### Minimum direct gap, mean nearest-neighbour distance and density of crystals of space group Cmcm

LDA calculations in Quantum ESPRESSO supply the minimum direct gap, mean nearest-neighbour distance and density for the 6 crystals of space group Cmcm of this table. The mean atomic mass is derived from the formula alone.

| crystal | mean atomic mass (u) | minimum direct gap (eV) | mean nearest-neighbour distance (Å) | density (g/cm³) |
|---|---|---|---|---|
| VInO4 | 38 | 3.223 | 1.76 | 4.9 |
| CdSO4 | 35 | 3.627 | 1.60 | 4.6 |
| Sc2AlN3 | 26 | 0.452 | 2.07 | 4.4 |
| MgTi2O5 | 25 | 2.852 | 1.87 | 3.8 |
| CaSO4 | 23 | 5.625 | 1.61 | 2.9 |
| MgSO4 | 20 | 5.977 | 1.56 | 3.1 |

Of the crystals listed, VInO4 has the highest density, at 4.9 g/cm³, and CaSO4 the lowest, at 2.9 g/cm³. In most cases, a crystal with a higher mean atomic mass also has a higher density.

CaSO4 runs against this: its mean atomic mass is higher than that of MgSO4 (23 u against 20 u), yet its density is lower (2.9 g/cm³ against 3.1 g/cm³). Density equals the mean atomic mass divided by the volume per atom. For CaSO4 the volume per atom is 13.0 Å³, against 10.6 Å³ for MgSO4, which outweighs its heavier atoms and makes CaSO4 the less dense crystal. Averaged over the 3 crystals that contain sulfur, the density is 3.5 g/cm³, against 4.4 g/cm³ for the rest.